Crystals that contain sodium: band gaps

The table below lists the band gaps of 8 crystals that contain sodium, calculated with PBE in FLEUR MaX-R8.1. Note on the columns: the mean atomic mass is obtained from the formula, not from the calculations.

| crystal | band gap (eV) | mean atomic mass (u) |
|---|---|---|
| NaCl (CsCl type) | 3.99 | 29.2 |
| NaLuO2 (I4_1/amd) | 3.90 | 57.5 |
| Na2TaNbO6 (R-3) | 2.29 | 41.6 |
| Na2Te (antifluorite) | 2.04 | 57.9 |
| Na2Pb6BiSbO12 (R-3) | 1.13 | 82.4 |
| Na2Ca2SbAs (P4mm) | 0.93 | 53.8 |
| NaYbTe2 (R-3m) | 0.00 | 112.8 |
| NaInSe (P4/mmm) | 0.00 | 72.3 |

The mean atomic mass hardly separates NaLuO2 (57.5 u) from Na2Te (57.9 u). The band gap does: 3.90 eV against 2.04 eV. In general, the higher the mean atomic mass, the smaller the band gap, although the trend is not strict. Compare Na2Te and Na2Ca2SbAs: the mean atomic mass is 57.9 u for Na2Te and 53.8 u for Na2Ca2SbAs, so Na2Te has the higher mean atomic mass. Its band gap, however, is larger: 2.04 eV against 0.93 eV. These results say nothing about whether each crystal can be made, and some of the crystals are known only from calculations.